**Point defects in crystals that contain aluminium: maximum atomic spin moment and gap between filled and empty levels**

For 6 point defects in crystals that contain aluminium the maximum atomic spin moment and gap between filled and empty levels were computed with r2SCAN+rVV10, using VASP, and the results are listed below. For the structures themselves, a relaxation with PBEsol was done first, and these calculations start from it.

| crystal | crystal structure | defect | max. spin moment of an atom (μB) | gap between filled and empty levels (eV) |
|---|---|---|---|---|
| AlGaO3 | P2_1 | 16.7% N | 0.6 | 1.5 |
| AlF3 | R-3c | Al vacancy, cell of 31 atoms | 0.4 | 0.2 |
| Al2O3 | R-3c | As-doped, cell of 40 atoms | 0.4 | 1.3 |
| Al5GaN6 | P31m | 20% Cd | 0.2 | 0.0 |
| Al2B3N5 | Cm | N vacancy (site 1 of 5), cell of 29 atoms | 0.2 | 0.5 |
| AlGa4Sb5 | R3m | Ga vacancy (site 2 of 4), cell of 29 atoms | 0.1 | 0.0 |

Crystals with a larger maximum atomic spin moment tend to have a larger gap between filled and empty levels as well, though this is a tendency rather than a strict rule. The Al vacancy in AlF3 and the N vacancy in Al2B3N5 are a case where the trend breaks. Although the Al vacancy in AlF3 has the larger maximum atomic spin moment, at 0.4 μB versus 0.2 μB, its gap between filled and empty levels is smaller, at 0.2 eV versus 0.5 eV.